### Log entry: band gap and ionisation energy of films that contain nitrogen

Below are the band gap and ionisation energy for 9 films that contain nitrogen. I computed every value with PBEsol in GPAW.

| crystal | crystal structure | film | band gap (eV) | ionisation energy (eV) |
|---|---|---|---|---|
| HfWN2O2(010) | Pc | 10.1 Å | 2.082 | 7.2 |
| Ge2N2O(010) | Cc | 8.1 Å | 1.809 | 6.6 |
| SiGeN2O(010) | Cm | 8.9 Å | 1.962 | 6.4 |
| ZnCd3Ge4N8(010) | – | 14 Å, Zn at the surface | 1.060 | 6.2 |
| Ge2PNO(010) | Cc | 12.4 Å | 1.303 | 5.7 |
| B4PN3(010) | Cm | 6.8 Å | 2.000 | 5.6 |
| ZnSiN2(11-20) | P3m1 | 6.1 Å | 1.350 | 5.4 |
| B2PN(11-20) | P3m1 | 5.8 Å | 0.816 | 5.3 |
| InAlN2(110) | I-42d | 8.3 Å | 0.925 | 5.3 |

I split the table: the 4 crystals that contain oxygen average 6.5 eV in ionisation energy, the remaining ones 5.6 eV. As a rough rule, a higher ionisation energy comes with a larger band gap in these crystals. Ge2N2O(010) and B4PN3(010) do not fit the trend: ionisation energy 6.6 eV against 5.6 eV, yet band gap 1.809 eV against 2.000 eV, so the band gap of Ge2N2O(010) is smaller.